Table of maximum atomic spin moments for crystals that contain iron

I calculated the maximum atomic spin moments of 14 crystals that contain iron with PBE, using FLEUR, and collected the results in the table below. The mean atomic mass follows from the chemical formula alone, so it is not a computed result.

| crystal | structure | mean atomic mass (u) | max. spin moment of an atom (μB) |
|---|---|---|---|
| FeF2 | P4_2/mnm | 31 | 3.478 |
| FeRu2Sn | Heusler | 94 | 3.167 |
| FeNi2Pt3 | Pmmm | 126 | 3.052 |
| AlFe2Co4Ge | P4/nmm | 56 | 2.880 |
| FeNi3 | Fm-3m | 58 | 2.862 |
| FeCo3Ni3Pt | P4mm | 75 | 2.806 |
| Fe2Co3Ni3 | P4mm | 58 | 2.783 |
| FeCo3Ni3Ru | P-4m2 | 64 | 2.770 |
| Fe2Rh2N | P4/mmm | 66 | 2.627 |
| Sc2FeCoRh2 | C2/m | 68 | 2.345 |
| Fe3Co2NiSn6 | Cmmm | 88 | 2.111 |
| FePbCO2 | P4/mmm | 61 | 2.111 |
| FeCoB | Pbcm | 42 | 2.066 |
| FeMo | CsCl type | 76 | 1.947 |

The mean atomic mass and the maximum atomic spin moment do not follow each other in any clear way here. With mean atomic mass values of 75 u and 76 u, FeCo3Ni3Pt and FeMo are almost alike in this respect. Their maximum atomic spin moment values, 2.806 μB and 1.947 μB, are not.